**Crystals that contain ruthenium and their computed mean nearest-neighbour distance and density**

I calculated the mean nearest-neighbour distance and density of 16 crystals that contain ruthenium with r2SCAN, using GPAW 26.7.0, and put the results in the table below. The mean atomic mass in the table is taken from the formula and is not a calculation result.

\begin{tabular}{lrrr}
\hline
crystal & mean nearest-neighbour distance (Å) & density (g/cm³) & mean atomic mass (u) \\
\hline
RuGe (zinc blende) & 2.3537 & 7.18 & 86.85 \\
VRu (CsCl type) & 2.6054 & 9.27 & 76.01 \\
Nb2Ru9Mo (P4/mmm) & 2.7082 & 11.46 & 99.28 \\
Ru2Bi2O7 (Fd-3m) & 2.0511 & 8.96 & 66.55 \\
Al2Ru3 (P-6m2) & 2.4114 & 7.67 & 71.43 \\
TiIr3Ru3Mo (P4mm) & 2.6904 & 14.91 & 127.96 \\
BaRuO3 (P6\_3/mmc) & 2.1638 & 7.18 & 57.28 \\
RuGe2 (Cmce) & 2.5265 & 8.46 & 82.11 \\
LaRu4P12 (Im-3) & 2.3602 & 5.74 & 53.82 \\
RuGe (P6\_3/mmc) & 2.4052 & 7.87 & 86.85 \\
Zr2Ru3MoSi3 (Amm2) & 2.5303 & 8.07 & 73.98 \\
IrRu3O8 (Cmmm) & 1.9360 & 8.30 & 51.95 \\
IrRuW2O8 (Cmm2) & 1.9360 & 9.97 & 65.75 \\
RhRu (R-3m) & 2.6809 & 12.32 & 101.99 \\
RuS2 (rutile) & 2.3217 & 5.27 & 55.06 \\
NiRuGe4 (R-3m) & 2.4707 & 7.79 & 75.05 \\
\hline
\end{tabular}

I see a tendency for a higher mean atomic mass to come with a larger mean nearest-neighbour distance, with a few entries that don't follow it. One case that doesn't fit is RuGe (zinc blende) compared with Zr2Ru3MoSi3. The mean atomic mass of RuGe (zinc blende) is 86.85 u and that of Zr2Ru3MoSi3 is 73.98 u, but the mean nearest-neighbour distance of RuGe (zinc blende) (2.3537 Å) is smaller than the 2.5303 Å of Zr2Ru3MoSi3.